The table lists Poisson's ratio and shear modulus for 11 crystals that contain tungsten, calculated with rev-vdW-DF2 in CP2K 2026.2. Only the mean atomic mass is not computed here. It is derived from the formula.

```
crystal	Poisson's ratio	shear modulus (GPa)	mean atomic mass (u)
TaW (CsCl type)	0.352	83	182
TaW (Cmmm)	0.354	81	182
TaNbW2 (F-43m)	0.357	78	160
WMo3Te8 (Imm2)	0.214	28	124
WSe2 (Pa-3)	0.317	52	114
WMoSe4 (P-6m2)	0.219	33	99
WN (wurtzite)	0.388	75	99
WSeS (R3m)	0.227	38	98
WSeS (P-6m2)	0.213	39	98
NbWMo2S8 (Pmm2)	0.243	40	60
WO3 (ReO3 type)	0.269	131	58
```

WN has the highest Poisson's ratio (0.388), WSeS (P-6m2) the lowest (0.213). Crystals with a higher shear modulus mostly have a higher Poisson's ratio.

The comparison between WO3 and WN breaks the pattern. The shear modulus is 131 GPa for WO3 and 75 GPa for WN, but the Poisson's ratio of WO3, 0.269, is lower than the 0.388 found for WN. Likewise, TaW (CsCl type) has a higher shear modulus than TaNbW2 (83 GPa against 78 GPa) while its Poisson's ratio (0.352) is lower than that of TaNbW2 (0.357). Of the entries, 3 contain tantalum. Their Poisson's ratio averages 0.354, that of the others 0.261.